# Calculated density and density of states near the Fermi level for crystals that contain ruthenium

The table below holds density and density of states near the Fermi level for 6 crystals that contain ruthenium. All values were calculated with SCAN+rVV10 using VASP 6.6.1.

| crystal | structure | density (g/cm³) | DOS within 0.2 eV of the Fermi level (states/eV per atom) |
|---|---|---|---|
| Al2Ru | antifluorite | 5.328 | 0.4 |
| Ti5Ru3 | P4/mmm | 7.600 | 0.7 |
| Rh2Ru | Immm | 12.672 | 0.9 |
| Ta3Ru | Fm-3m | 16.486 | 0.6 |
| PtRu | P4/mmm | 17.675 | 1.2 |
| Pt3Ru | P4/mmm | 19.875 | 1.1 |

The highest density of states near the Fermi level belongs to PtRu (1.2 states/eV per atom) and the lowest to Al2Ru (0.4 states/eV per atom). Crystals with a higher density of states near the Fermi level mostly have a higher density as well. Counterexample: density of states near the Fermi level of Ti5Ru3 is higher than that of Ta3Ru (0.7 states/eV per atom, 0.6 states/eV per atom), yet the density of Ti5Ru3 is lower (7.600 g/cm³, 16.486 g/cm³).